## Crystals that contain magnesium: minimum direct gaps

The minimum direct gaps of 7 crystals that contain magnesium were calculated with LDA, using GPAW 26.7.0, and are given in the table. Before these runs, each structure was relaxed with r2SCAN. The mean atomic mass column comes from the formula, not from the calculations.

```
crystal,structure,mean atomic mass (u),minimum direct gap (eV)
Mg3ZnO4,Cmmm,25,3.45
Mg2SeS,R-3m,40,2.51
MgZn4S5,I-4,45,2.15
Mg2TaSb3O12,Cmm2,44,1.94
Mg2TaN3,C2/m,45,1.45
MgZn3O4,Cc,36,1.31
MgCN2,R-3m,16,1.05
```

Sorting by mean atomic mass gives no clear trend in minimum direct gap.